**Computed mean nearest-neighbour distance and surface energy of films with (010) faces**

Rigid-ion Morse calculations in LAMMPS 22 Jul 2025 supplied the mean nearest-neighbour distance and surface energy of the 12 films with (010) faces in the following table.

\begin{tabular}{lrrrr}
\hline
crystal & crystal structure & film & mean nearest-neighbour distance (Å) & surface energy (J/m²) \\
\hline
Al2O3(010) & Pbcn & 7.2 Å & 1.79 & 3.13 \\
SnO2(010) & Pbcn & 11.7 Å & 1.99 & 1.94 \\
TiSiO4(010) & Cmmm & 15.6 Å & 1.81 & 1.72 \\
GeSnO4(010) & P2\_12\_12 & 5.1 Å & 1.85 & 1.71 \\
Li2TiCoO4(010) & C2/m & 5.9 Å & 1.89 & 1.61 \\
SrFeCuO3(010) & Amm2 & 7.9 Å & 1.94 & 1.39 \\
SrCa3O4(010) & C2/m & 8.6 Å & 2.37 & 1.32 \\
MgZnO2(010) & Cm & 6.6 Å & 1.93 & 1.27 \\
SrZnO2(010) & Pnma & 6.6 Å & 2.06 & 1.18 \\
Sr3Ca2O5(010) & C2/m & 3.5 Å & 2.35 & 1.11 \\
Mg4ZnO5(010) & Immm & 8.4 Å & 2.10 & 1.09 \\
BaSr4O5(010) & Immm & 5.2 Å & 2.59 & 0.57 \\
\hline
\end{tabular}

Sorting the table by surface energy shows the mean nearest-neighbour distance decreasing for the most part. The tendency fails for SnO2(010) relative to Li2TiCoO4(010): the surface energy is higher for SnO2(010) (1.94 J/m², as against 1.61 J/m²), whereas the mean nearest-neighbour distance is larger (1.99 Å, as against 1.89 Å). Averaged over the 5 crystals that contain strontium, the surface energy is 1.11 J/m², against 1.78 J/m² for the others.